Listed below are 16 lanthanum vacancies with their maximum atomic spin moment and defect formation energy. All values were calculated with PBEsol in VASP.

| crystal | crystal structure | defect | max. spin moment of an atom (μB) | defect formation energy (eV) |
|---|---|---|---|---|
| La3Al3N2O6 | Cm | La vacancy (next to 1 N and 3 O), cell of 27 atoms | 0.927 | 10.177 |
| KLaC4 | C2 | La vacancy, cell of 23 atoms | 0.126 | 5.773 |
| LaYO3 | P3m1 | La vacancy, +2% biaxial strain in the (0001) plane, cell of 29 atoms | 0.263 | 12.618 |
| La3YO6 | P3m1 | La vacancy (site 1 of 3), cell of 39 atoms | 0.214 | 12.395 |
| Ba2LaNbO6 | I4/m | La vacancy, cell of 39 atoms | 0.433 | 11.789 |
| La5YO9 | R3 | La vacancy (site 3 of 3), cell of 29 atoms | 0.266 | 12.895 |
| LaCuO2 | R-3m | La vacancy, cell of 31 atoms | 0.202 | 10.941 |
| La2SeO2 | P-3m1 | La vacancy, cell of 29 atoms | 0.134 | 11.063 |
| LaNi5 | P6/mmm | La vacancy, cell of 35 atoms | 0.450 | 4.899 |
| LaTeCl | Pnma | La vacancy, cell of 23 atoms | 0.194 | 6.804 |
| La2Ti2SiO9 | C2/m | La vacancy (7-fold site), cell of 27 atoms | 0.620 | 14.122 |
| LaCeO3 | P3m1 | La vacancy, cell of 29 atoms | 0.508 | 3.477 |
| CsLaS2 | R-3m | La vacancy, +2% biaxial strain in the (0001) plane, cell of 27 atoms | 0.211 | 9.986 |
| LaNbO4 | I4_1/a | La vacancy, cell of 23 atoms | 0.386 | 14.830 |
| La2O3 | Ia-3 | La vacancy (site 2 of 2), cell of 39 atoms | 0.152 | 12.935 |
| LaMnSi | P4/nmm | La vacancy, cell of 23 atoms | 1.940 | 3.087 |

The maximum atomic spin moment is largest for the La vacancy in LaMnSi (1.940 μB) and smallest for the La vacancy in KLaC4 (0.126 μB). Within this table, the defect formation energy gives no clear indication of the maximum atomic spin moment.

The defect energies are for neutral defects, with atoms exchanged with the pure elements.